Calculations with PW91 in FLEUR give the band gaps of the 6 crystals of space group P2_1/c listed here. The geometries come from an earlier relaxation with PBE. The column for mean atomic mass is derived from the formula rather than from the calculations.

```
crystal	band gap (eV)	mean atomic mass (u)
NbWO4	0.00	57
Ag2Te	0.00	114
RhSi	0.00	65
Sr2ZnWO6	3.15	52
LiLa2RuO6	0.38	48
TiSnO4	1.83	38
```

There is a tendency for the band gap to be smaller where the mean atomic mass is higher. The trend does not hold everywhere. Compared with LiLa2RuO6, Sr2ZnWO6 has a higher mean atomic mass (52 u against 48 u), but its band gap is larger (3.15 eV against 0.38 eV).